For 7 point defects in crystals that contain hydrogen, the table gives the gap between filled and empty levels and substitution energy as calculated with PBEsol. The calculations were run in Quantum ESPRESSO.

```json
[
  {"crystal": "CsRb3H4", "crystal structure": "Pm-3m", "defect": "Na-doped, cell of 32 atoms", "gap between filled and empty levels (eV)": 2.43, "substitution energy (eV)": 0.2},
  {"crystal": "RbNaH2O2", "crystal structure": "Pm", "defect": "N-doped, cell of 36 atoms", "gap between filled and empty levels (eV)": 0.78, "substitution energy (eV)": 4.9},
  {"crystal": "AlH6ClO4", "crystal structure": "C2/c", "defect": "Se-doped, cell of 48 atoms", "gap between filled and empty levels (eV)": 0.44, "substitution energy (eV)": 3.3},
  {"crystal": "KHS", "crystal structure": "Pmc2_1", "defect": "P-doped, cell of 24 atoms", "gap between filled and empty levels (eV)": 0.36, "substitution energy (eV)": 2.8},
  {"crystal": "MgH2O2", "crystal structure": "–", "defect": "Li-doped, sheet, cell of 35 atoms", "gap between filled and empty levels (eV)": 0.00, "substitution energy (eV)": 4.3},
  {"crystal": "NaHF2", "crystal structure": "R-3m", "defect": "Ca-doped, cell of 32 atoms", "gap between filled and empty levels (eV)": 0.00, "substitution energy (eV)": 0.3},
  {"crystal": "LiH2BrO", "crystal structure": "Cmcm", "defect": "Se-doped, cell of 40 atoms", "gap between filled and empty levels (eV)": 0.00, "substitution energy (eV)": 2.9}
]
```

I don't see a clear connection between the gap between filled and empty levels and the substitution energy in these results. These are neutral defects, and the energies count atoms as exchanged with the pure elements.